**The density of states near the Fermi level and degree of spin polarisation near the Fermi level of crystals that contain cobalt**

The following table gives the calculated density of states near the Fermi level and degree of spin polarisation near the Fermi level of 7 crystals that contain cobalt. The calculations were carried out with PBEsol in CP2K 2026.2. The geometries had been obtained in advance by relaxation with r2SCAN. The column of mean atomic masses is derived from the formulae and does not depend on the calculations.

| crystal | structure | mean atomic mass (u) | DOS within 0.2 eV of the Fermi level (states/eV per atom) | degree of spin polarisation (%) |
|---|---|---|---|---|
| Al4CoPtRh2 | Cmmm | 70.97 | 0.4 | 25.88 |
| Al4CoCu2Pt | Cmmm | 61.13 | 0.3 | 17.28 |
| Co4W | I4/m | 83.91 | 1.2 | 45.37 |
| LuCo5 | P6/mmm | 78.27 | 1.5 | 79.66 |
| Al4CoPtIr2 | Cmmm | 93.30 | 0.3 | 13.57 |
| Fe7Co | Fm-3m | 56.23 | 1.1 | 74.05 |
| FeCo | CsCl type | 57.39 | 0.7 | 54.61 |

The degree of spin polarisation near the Fermi level ranges from 13.57 % for Al4CoPtIr2 to 79.66 % for LuCo5. The degree of spin polarisation near the Fermi level tends to be higher where the density of states near the Fermi level is higher.

An exception is provided by Co4W and Fe7Co. The density of states near the Fermi level is higher for Co4W, at 1.2 states/eV per atom compared with 1.1 states/eV per atom, yet the degree of spin polarisation near the Fermi level of Co4W is lower, at 45.37 % compared with 74.05 %. A mean degree of spin polarisation near the Fermi level of 18.91 % is obtained for the 3 crystals that contain platinum, as compared with 63.42 % for the others.

It should be kept in mind that these calculations say nothing about whether all of the crystals can be made. Some of them exist only on paper.